### Results for films with (010) faces: electron affinity and mean nearest-neighbour distance

For this report I calculated the electron affinity and mean nearest-neighbour distance of 8 films with (010) faces with PBEsol, using CP2K, and the results are collected in the table.

```
crystal         crystal structure                     film  electron affinity (eV)  mean nearest-neighbour distance (Å)
HfSnO4(010)                P2_1/m                    3.5 Å                    5.55                               1.9877
BaCaSn2S4(010)                  –  12 Å, Ca at the surface                    2.77                               2.6907
BaSn2PbS4(010)                  –  12 Å, Pb at the surface                    3.32                               2.6920
V2CdO6(010)                  C2/m                    7.2 Å                    4.81                               1.7467
Ta2O5(010)                   Cmmm                   13.0 Å                    4.63                               1.9167
AlIn2As2P(010)               Imm2                   12.5 Å                    4.00                               2.5014
In3Sb2P(010)                 Imm2                   13.4 Å                    4.23                               2.6598
GeSnN2(010)                  Ima2                    7.7 Å                    3.50                               1.9383
```

There is a rough trend in the table. The crystals with a larger mean nearest-neighbour distance usually have a smaller electron affinity. I noticed at least one case that does not fit. With 1.9877 Å, the mean nearest-neighbour distance of HfSnO4(010) is larger than the 1.9167 Å of Ta2O5(010), but the electron affinity of HfSnO4(010) is larger, at 5.55 eV against 4.63 eV.

Of all the crystals in the table, BaSn2PbS4(010) has the largest mean nearest-neighbour distance (2.6920 Å) and V2CdO6(010) the smallest (1.7467 Å). BaCaSn2S4(010) and In3Sb2P(010) have nearly the same mean nearest-neighbour distance (2.6907 Å and 2.6598 Å), but their electron affinities are clearly different, at 2.77 eV and 4.23 eV.